### Maximum zone-centre phonon frequency without LO shift, mean nearest-neighbour distance and minimum optical phonon frequency for crystals of three elements

The table below lists the maximum zone-centre phonon frequency without LO shift, mean nearest-neighbour distance and minimum optical phonon frequency of 15 crystals of three elements, calculated at the SevenNet-l3i5 level with SevenNet.

```
crystal,structure,"max. phonon at Γ, no LO shift (cm⁻¹)",mean nearest-neighbour distance (Å),min. optical phonon at Γ (cm⁻¹)
RbAgCl2,P-3m1,171.5,2.98,37
Ni4GeSn,P-6m2,271.3,2.44,-49
CaAl2Ga2,C2/m,364.1,2.71,46
CuAg2Mo2,I4mm,266.9,2.69,78
ZnNiSn2,P-3m1,210.5,2.60,88
Ni4SiSn,P-6m2,301.5,2.39,-71
GePb3O5,I4/mcm,698.9,2.13,-148
TlSnF3,cubic perovskite,156.8,2.55,-112
SrTiO3,cubic perovskite,504.6,2.14,-120
YNiBi,half-Heusler,167.6,2.81,121
GaSnBr5,Immm,162.9,2.64,-47
Ti2Pb3O7,I4/mmm,602.1,2.15,-143
Hf3Ge3N8,R-3m,713.9,1.99,-33
AlNO4,P6_3mc,1190.4,1.43,-166
Ta2NbRu3,P4/mmm,148.4,2.74,-84
```

YNiBi shows the highest minimum optical phonon frequency in the table, at 121 cm⁻¹, whilst AlNO4 shows the lowest, at -166 cm⁻¹. A larger mean nearest-neighbour distance tends to go with a higher minimum optical phonon frequency, although not in every case. TlSnF3 and Hf3Ge3N8 are an exception: the mean nearest-neighbour distance of TlSnF3 is larger (2.55 Å against 1.99 Å), but its minimum optical phonon frequency of -112 cm⁻¹ is lower than that of Hf3Ge3N8 (-33 cm⁻¹). ZnNiSn2 and GaSnBr5 are almost level on mean nearest-neighbour distance, at 2.60 Å and 2.64 Å, yet the minimum optical phonon frequency is 88 cm⁻¹ for the one and -47 cm⁻¹ for the other. Where the table gives a phonon frequency below zero, this is an imaginary frequency, and the structure cannot be regarded as stable in this form.